Listed here are Debye temperature, mean nearest-neighbour distance and Grüneisen parameter for 9 crystals of four elements. The values were obtained from calculations with PET-OMAD-S in UPET.

<table>
<tr><th>crystal</th><th>elastic Debye temperature (K)</th><th>mean nearest-neighbour distance (Å)</th><th>Grüneisen parameter at 300 K</th></tr>
<tr><td>ZrHfSi2O8 (I-4m2)</td><td>634.7</td><td>1.71</td><td>0.680</td></tr>
<tr><td>ZnAg2SnS4 (I-42m)</td><td>237.9</td><td>2.39</td><td>0.547</td></tr>
<tr><td>Rb2HgSnTe4 (I-42m)</td><td>122.3</td><td>3.02</td><td>1.369</td></tr>
<tr><td>BeCdTeSe (Pmm2)</td><td>238.8</td><td>2.42</td><td>0.864</td></tr>
<tr><td>NaLi2Co3O6 (C2/m)</td><td>701.5</td><td>1.95</td><td>0.995</td></tr>
<tr><td>K4Li4TeS3 (I4mm)</td><td>294.5</td><td>2.76</td><td>1.315</td></tr>
<tr><td>K3NaMg4Sb4 (I4mm)</td><td>218.0</td><td>3.11</td><td>1.273</td></tr>
<tr><td>Li4ZnCd3As4 (P-43m)</td><td>308.2</td><td>2.63</td><td>1.226</td></tr>
<tr><td>InCu3Rh2O6 (C2/m)</td><td>343.8</td><td>1.89</td><td>0.579</td></tr>
</table>

Crystals with a larger mean nearest-neighbour distance mostly have a larger Grüneisen parameter as well. An exception is seen for ZnAg2SnS4 and ZrHfSi2O8: ZnAg2SnS4 has the larger mean nearest-neighbour distance of the two (2.39 Å against 1.71 Å), yet its Grüneisen parameter is smaller (0.547 against 0.680). The mean Grüneisen parameter is 0.751 for the 3 crystals that contain oxygen and 1.099 for all others.